# The basal-plane lattice thermal conductivity at 300 K and effective electron mass of crystals of space group R3m that contain nitrogen

The following table gathers calculated basal-plane lattice thermal conductivity at 300 K and effective electron mass for 6 crystals of space group R3m that contain nitrogen. The calculations were performed in the unnamed plane-wave code at the PBEsol level.

| crystal | basal-plane lattice thermal conductivity at 300 K (W/(m K)) | electron mass (mₑ) |
|---|---|---|
| Sc2AlIn2N5 | 8 | 0.59 |
| Sc3GaInN5 | 9 | 0.52 |
| YSc2In2N5 | 10 | 0.55 |
| Sc3AlInN5 | 11 | 0.45 |
| AlGa4N5 | 137 | 0.18 |
| Al2Ga3N5 | 141 | 0.21 |

On the whole, crystals with a higher basal-plane lattice thermal conductivity at 300 K have a smaller effective electron mass, though the tendency is not without exceptions. The tendency does not hold for YSc2In2N5 and Sc3GaInN5. Although the basal-plane lattice thermal conductivity at 300 K of YSc2In2N5 is higher (10 W/(m K) as against 9 W/(m K)), its effective electron mass of 0.55 mₑ is larger than the 0.52 mₑ of Sc3GaInN5.